## Calculated elastic constant C11, elastic constant C33 and Debye temperature of crystals of space group R-3

Using PBEsol as implemented in the unnamed code, we obtain the elastic constant C11, elastic constant C33 and Debye temperature of 15 crystals of space group R-3, shown in the table.

| crystal | C11 (GPa) | C33 (GPa) | elastic Debye temperature (K) |
|---|---|---|---|
| MgSiO3 | 434.34 | 348 | 916 |
| ScGaO3 | 340.42 | 291 | 609 |
| TaNbAg2O6 | 300.45 | 267 | 424 |
| Lu6AlGaO12 | 290.32 | 226 | 411 |
| Li2NbVO6 | 286.32 | 292 | 754 |
| Lu3GaO6 | 282.85 | 218 | 395 |
| Y2ZnNiO6 | 277.36 | 235 | 432 |
| Mg6TeSeO12 | 240.80 | 212 | 629 |
| AlGa8Ni6 | 237.96 | 314 | 441 |
| Al6Ru | 220.03 | 202 | 547 |
| MgGeS3 | 135.69 | 119 | 394 |
| Ag6TeO6 | 101.93 | 72 | 204 |
| Sn | 67.67 | 53 | 182 |
| CoPtF6 | 66.33 | 91 | 304 |
| GaInF6 | 56.95 | 88 | 349 |

MgSiO3 has the highest elastic constant C11 in the table (434.34 GPa), and GaInF6 has the lowest elastic constant C11 (56.95 GPa). Crystals with a higher elastic constant C11 tend to have a higher elastic constant C33 as well, although the trend is not strict. The tendency does not hold for Lu6AlGaO12 and AlGa8Ni6. With an elastic constant C11 of 290.32 GPa, Lu6AlGaO12 exceeds AlGa8Ni6 (237.96 GPa) in this respect, but its elastic constant C33 of 226 GPa is lower than that of AlGa8Ni6, which is 314 GPa. Crystals that contain oxygen, 9 in number, reach a mean elastic constant C11 of 283.87 GPa, while the others reach 130.77 GPa.